### Calculated electron affinity and band gap of films with (11-20) faces

Calculations with PBE in CP2K 2026.2 provided the electron affinity and band gap of 13 films with (11-20) faces, which are summarized in the table below. These calculations start from structures that had previously been relaxed with PBEsol.

```
crystal	crystal structure	film	electron affinity (eV)	band gap (eV)
WSiC2(11-20)	P3m1	7.7 Å	4.71	0.00
ZnGeN2(11-20)	R3m	8.0 Å	5.07	0.43
ScInN2(11-20)	R-3m	9.8 Å	3.71	0.53
GaInAsN(11-20)	P3m1	7.5 Å	4.42	0.60
WO3(11-20)	P6/mmm	12.3 Å	6.31	0.66
SrCaO2(11-20)	P-6m2	5.1 Å	1.51	0.86
Al4GaSbAs4(11-20)	R3m	8.2 Å	4.07	0.91
InAlN2(11-20)	P3m1	9.9 Å	4.22	1.09
B2PN(11-20)	R3m	5.8 Å	4.21	1.17
SiGe3(11-20)	P3m1	9.9 Å, H-capped	3.42	1.17
In3Sb2As(11-20)	P3m1	4.5 Å	3.70	1.22
AlBN2(11-20)	P3m1	12.8 Å	2.59	1.85
Li2HCl(11-20)	R-3m	5.0 Å	1.77	3.43
```

There is a general tendency for the band gap to be smaller in crystals whose electron affinity is larger. Against this trend, In3Sb2As(11-20) has a larger electron affinity than SrCaO2(11-20) (3.70 eV versus 1.51 eV), and still the band gap of In3Sb2As(11-20) is larger: 1.22 eV against 0.86 eV. Among these crystals, Li2HCl(11-20) has the largest band gap (3.43 eV), while WSiC2(11-20) has the smallest (0.00 eV).